Calculated substitution energy, distance to the site's neighbours and change in volume per atom for iridium-doped crystals

This update covers 7 iridium-doped crystals, with the substitution energy, distance to the site's neighbours and change in volume per atom of each calculated with PBEsol in VASP.

```
crystal,crystal structure,defect,substitution energy (eV),mean distance to neighbours (Å),change in volume (%)
Rh,fcc,"Ir-doped, cell of 27 atoms",-0.099,2.6686,0.156
NiRuGe2,Pmn2_1,"Ir-doped, cell of 32 atoms",0.059,2.4922,0.326
FeSe2,Pnnm,"Ir-doped, cell of 24 atoms",0.589,2.4488,2.651
Cs2PdI6,Fm-3m,"Ir-doped, cell of 36 atoms",0.728,2.6680,0.955
Cu2ZnSnSe4,I-42m,"Ir-doped, cell of 32 atoms",2.058,2.3810,-2.061
MgNb2O6,P-42_1m,"Ir-doped, cell of 36 atoms",7.824,1.9687,-0.594
LuScTa2O8,P2,"Ir-doped, cell of 24 atoms",8.845,1.9756,-0.518
```

Of the crystals in the table, Ir-doped LuScTa2O8 has the highest substitution energy, at 8.845 eV, and Ir-doped Rh the lowest, at -0.099 eV. On the whole, the substitution energy goes down as the distance to the site's neighbours goes up, although some crystals may not fit the trend. Ir-doped Cs2PdI6 and Ir-doped NiRuGe2 go against this. The distance to the site's neighbours of Ir-doped Cs2PdI6 is larger (2.6680 Å versus 2.4922 Å), but its substitution energy, 0.728 eV, is higher than the 0.059 eV of Ir-doped NiRuGe2.

For these defects, which are neutral, the energies assume atoms are exchanged with the pure elements.